The table gives calculated mean nearest-neighbour distance, Fermi velocity and density of states near the Fermi level for 8 crystals of two elements. The calculations were done in ABINIT 10.8.3 at the RPBE level. Unlike the other columns, the mean atomic mass is taken from the formula and not from the calculations.

| crystal | mean nearest-neighbour distance (Å) | mean Fermi velocity (×10⁵ m/s) | DOS within 0.2 eV of the Fermi level (states/eV per atom) | mean atomic mass (u) |
|---|---|---|---|---|
| TiAl (WC type) | 2.877 | 2.869 | 1.30 | 37.4 |
| HfIr3 (Cu3Au type) | 2.816 | 4.709 | 0.73 | 188.8 |
| ZrIr3 (Cu3Au type) | 2.824 | 4.885 | 0.72 | 167.0 |
| RhTe2 (CdI2 type) | 2.694 | 5.349 | 0.60 | 119.4 |
| ZrRu (CsCl type) | 2.850 | 5.799 | 0.30 | 96.1 |
| NbIr3 (Cu3Au type) | 2.783 | 5.856 | 0.40 | 167.4 |
| TaIr3 (Cu3Au type) | 2.785 | 5.946 | 0.37 | 189.4 |
| NbB2 (P6/mmm) | 2.021 | 7.962 | 0.35 | 38.2 |

Most of the time, the crystals whose mean nearest-neighbour distance is larger are the ones whose Fermi velocity is lower. One case that goes against this is ZrRu compared with HfIr3. With a mean nearest-neighbour distance of 2.850 Å against 2.816 Å, ZrRu has the larger mean nearest-neighbour distance, but its Fermi velocity of 5.799 ×10⁵ m/s is higher than the 4.709 ×10⁵ m/s of HfIr3.

TiAl comes out with the largest mean nearest-neighbour distance in the table, 2.877 Å, while NbB2 has the smallest, 2.021 Å. TiAl and ZrRu have nearly the same mean nearest-neighbour distance (2.877 Å and 2.850 Å), but their Fermi velocities are clearly different (2.869 ×10⁵ m/s and 5.799 ×10⁵ m/s).